This table lists the density and mean nearest-neighbour distance of 10 crystals of three elements, calculated with rVV10 in the unnamed code. The mean atomic mass is taken from the formula rather than from the calculations.

| crystal | structure | density (g/cm³) | mean nearest-neighbour distance (Å) | mean atomic mass (u) |
|---|---|---|---|---|
| H11C16N3 | P-1 | 1.43 | 1.1673 | 8.2 |
| SiSBr2 | C2/m | 3.44 | 2.2786 | 55.0 |
| FeBrCl | P-3m1 | 4.12 | 2.5415 | 57.1 |
| BaSnO3 | cubic perovskite | 6.87 | 2.2681 | 60.8 |
| Sr3PbO4 | Amm2 | 6.25 | 2.5317 | 66.8 |
| Ga2Fe2Se5 | P-3m1 | 5.32 | 2.4968 | 71.8 |
| NiGeSe2 | P4mm | 5.44 | 2.4788 | 72.3 |
| CrMoSe6 | Pm | 4.43 | 2.2478 | 77.7 |
| SiBiTe3 | R-3 | 6.00 | 2.6514 | 124.0 |
| WTeSe | Cm | 8.99 | 2.6392 | 130.1 |

Among these, WTeSe has the highest density (8.99 g/cm³) and H11C16N3 has the lowest density (1.43 g/cm³). The density and the mean atomic mass mostly move together, so a higher density usually means a higher mean atomic mass. Compare BaSnO3 with CrMoSe6. Although the density of BaSnO3 is higher (6.87 g/cm³ against 4.43 g/cm³), its mean atomic mass is lower, at 60.8 u against 77.7 u. Although its atoms are heavier, CrMoSe6 is less dense than BaSnO3. This comes down to volume per atom, which is 29.1 Å³ for CrMoSe6 and 14.7 Å³ for BaSnO3. Density is mean atomic mass over volume per atom, and here the difference in volume outweighs the difference in mass. A further case is Sr3PbO4 compared with NiGeSe2. With 6.25 g/cm³ against 5.44 g/cm³, the density of Sr3PbO4 is higher, yet its mean atomic mass is lower: 66.8 u for Sr3PbO4 and 72.3 u for NiGeSe2. Why is NiGeSe2 less dense than Sr3PbO4 when its atoms are heavier? Its volume per atom is 22.1 Å³, against 17.7 Å³ for Sr3PbO4. Density is mean atomic mass divided by that volume, so the larger volume decides it.